For this exercise, the densities of states near the Fermi level of 10 crystals that contain cobalt were calculated with LDA, using GPAW, and collected in the table below. Before these calculations, the crystal structures had been relaxed with PBEsol. The mean atomic mass needed no calculation of the kind described above, since it followed from the formula alone.

| crystal | mean atomic mass (u) | DOS within 0.2 eV of the Fermi level (states/eV per atom) |
|---|---|---|
| TaVCo4 (F-43m) | 78 | 1.8 |
| ScCo5 (P6/mmm) | 57 | 1.7 |
| Co5Ir (C2/m) | 81 | 1.5 |
| Co3Ni3PtW (P-4m2) | 91 | 1.2 |
| Fe7Co (Im-3m) | 56 | 0.9 |
| MnCoGe (P6_3/mmc) | 62 | 0.8 |
| Al3FeCo2Ni2 (I4mm) | 47 | 0.7 |
| CoGe (C2/m) | 66 | 0.5 |
| V2Co3Si4 (P-3m1) | 43 | 0.4 |
| CoCuSi2 (Pmc2_1) | 45 | 0.3 |

Reading down the column, we found the highest density of states near the Fermi level for TaVCo4 (1.8 states/eV per atom) and the lowest density of states near the Fermi level for CoCuSi2 (0.3 states/eV per atom). On the whole, the mean atomic mass was higher where the density of states near the Fermi level was higher. One exception was Fe7Co. Its density of states near the Fermi level of 0.9 states/eV per atom was higher than the 0.5 states/eV per atom of CoGe, but its mean atomic mass of 56 u was lower than the 66 u of CoGe. Likewise, TaVCo4 did not follow the pattern. Its density of states near the Fermi level was 1.8 states/eV per atom, higher than the 1.2 states/eV per atom of Co3Ni3PtW, while its mean atomic mass was 78 u and thus lower than the 91 u found for Co3Ni3PtW.